Computed bulk modulus, transverse speed of sound and density of selected crystals that contain indium

Table contents: bulk modulus, transverse speed of sound and density of 13 crystals that contain indium, from PET-OMAD-S calculations performed with UPET.

| crystal | structure | bulk modulus (GPa) | transverse speed of sound (km/s) | density (g/cm³) |
|---|---|---|---|---|
| K2NaInF6 | Fm-3m | 40.6 | 2.49 | 3.449 |
| KInBr2 | P-3m1 | 17.6 | 1.23 | 3.725 |
| GaInP2 | P3m1 | 69.4 | 2.77 | 4.498 |
| AlInAs2 | P-4m2 | 60.2 | 2.46 | 4.765 |
| AlIn5Sb4P2 | P3m1 | 47.7 | 1.98 | 5.244 |
| Sc3InN4 | Cmmm | 197.2 | 4.80 | 5.522 |
| GaIn5Sb6 | P3m1 | 41.9 | 1.85 | 5.662 |
| AlIn3Hg2Se8 | C2 | 30.3 | 1.63 | 6.024 |
| AlIn2Cu3O6 | C2/m | 146.8 | 2.97 | 6.112 |
| InBN2 | P-4m2 | 213.4 | 4.30 | 6.425 |
| InSb7 | Im-3m | 64.0 | 1.38 | 7.747 |
| InTlN2 | Cm | 115.2 | 2.21 | 8.770 |
| InBi | P4/mmm | 46.6 | 0.94 | 9.463 |

The transverse speed of sound ranges from 0.94 km/s for InBi to 4.80 km/s for Sc3InN4. Crystals with a higher transverse speed of sound tend to have a higher bulk modulus.

Compared with InSb7, K2NaInF6 has a higher transverse speed of sound (2.49 km/s against 1.38 km/s), while its bulk modulus is lower (40.6 GPa against 64.0 GPa). Another exception concerns AlIn3Hg2Se8 and InBi. Although AlIn3Hg2Se8 has the higher transverse speed of sound of the two (1.63 km/s against 0.94 km/s), the bulk modulus of AlIn3Hg2Se8 is lower (30.3 GPa against 46.6 GPa). The 3 crystals that contain nitrogen have a mean transverse speed of sound of 3.77 km/s, against 1.97 km/s for the remainder.